### Calculated electron affinity and minimum direct gap of single layers

This table covers 10 single layers. Its columns give the electron affinity and minimum direct gap, computed with LDA using VASP. All structures had already been relaxed with PBEsol. The values here were calculated on those structures.

```
crystal     electron affinity (eV)  minimum direct gap (eV)
ZrSnS4                       6.524                    0.772
HfSn3Se6S2                   6.054                    0.194
NbRhS4                       5.781                    0.191
Sn3Se4S2                     5.472                    0.769
AgSbBr4                      4.841                    1.266
LiSbBr4                      4.828                    2.147
BiSbTe2Se                    4.694                    0.949
SnPHSe3                      4.146                    1.520
SnPHS3                       3.917                    2.127
GaTe                         3.793                    1.384
```

LiSbBr4 has the largest minimum direct gap here, 2.147 eV. NbRhS4 has the smallest, 0.191 eV. Put the electron affinity next to the minimum direct gap. Where the electron affinity is larger, the minimum direct gap is mostly smaller. Not every pair follows this. For LiSbBr4, the electron affinity is 4.828 eV, above the 3.793 eV of GaTe. But the minimum direct gap of LiSbBr4 is 2.147 eV, which is larger than the 1.384 eV of GaTe. 5 of the crystals contain sulfur. Their average minimum direct gap comes to 0.811 eV. The other crystals average 1.453 eV. The electron affinity of AgSbBr4 is 4.841 eV. That of LiSbBr4 is 4.828 eV, nearly the same. But their minimum direct gap values, 1.266 eV and 2.147 eV, are clearly apart.